Here we collect 7 crystals of space group P2_1/m that contain nitrogen and list their volume per atom, formation energy and lattice parameter b. All values were calculated with SevenNet-0, using SevenNet.

| crystal | volume per atom (Å³) | formation energy (eV/atom) | b (Å) |
|---|---|---|---|
| Zr2TiN3 | 11.5 | -1.70 | 3.1957 |
| ZrHfCN | 12.5 | -1.41 | 3.2757 |
| LaCN2Cl | 16.3 | -1.34 | 4.0274 |
| LaCBrN2 | 17.2 | -1.24 | 4.0995 |
| Si2GeN4 | 11.3 | -0.80 | 2.9838 |
| TaWMo2N2 | 12.4 | -0.50 | 3.1184 |
| Ge2SiN4 | 11.9 | -0.45 | 3.0448 |

The largest lattice parameter b in the table belongs to LaCBrN2, at 4.0995 Å, and the smallest to Si2GeN4, at 2.9838 Å. As a rule, the crystals with a larger lattice parameter b also have a larger volume per atom, though the rule is not strict. The tendency does not hold everywhere. Take Zr2TiN3 and TaWMo2N2: Zr2TiN3 has the larger lattice parameter b, 3.1957 Å against 3.1184 Å, but its volume per atom of 11.5 Å³ is smaller than the 12.4 Å³ of TaWMo2N2. The 3 crystals that contain carbon have a mean lattice parameter b of 3.8009 Å. For the others the mean is 3.0857 Å.